# Computed band gaps of crystals that contain bismuth

Calculations with PBE0@PBE in GPAW provided the band gaps of the 9 crystals that contain bismuth collected in the following table. The calculations rest on crystal structures obtained beforehand by relaxation with r2SCAN. The mean atomic mass follows from the formula of each compound and is included for reference, not as a calculated result.

| crystal | structure | mean atomic mass (u) | band gap (eV) |
|---|---|---|---|
| KBiS2 | R-3m | 78.05 | 2.8 |
| Ca6Bi3Br2Cl | P31m | 88.56 | 2.2 |
| TaBiO4 | P-4m2 | 75.65 | 3.3 |
| BiPS4 | Cmcm | 61.37 | 2.8 |
| Y3BiSe2O4 | Amm2 | 69.76 | 3.3 |
| TlBiS2 | R-3m | 119.37 | 1.4 |
| Ca2TaBiO6 | Amm2 | 56.61 | 5.0 |
| Ca2TaBiO6 | C2/m | 56.61 | 4.2 |
| Ca8BiSb3O2 | Amm2 | 66.21 | 2.4 |

The band gap and the mean atomic mass vary largely in opposite directions: a larger band gap usually coincides with a lower mean atomic mass. One deviation concerns TaBiO4 and BiPS4. The band gap is larger for TaBiO4, at 3.3 eV against 2.8 eV, but the mean atomic mass of TaBiO4, 75.65 u, is higher than that of BiPS4, 61.37 u. The largest band gap in the table belongs to Ca2TaBiO6 (Amm2), with 5.0 eV. The smallest band gap is that of TlBiS2, with 1.4 eV.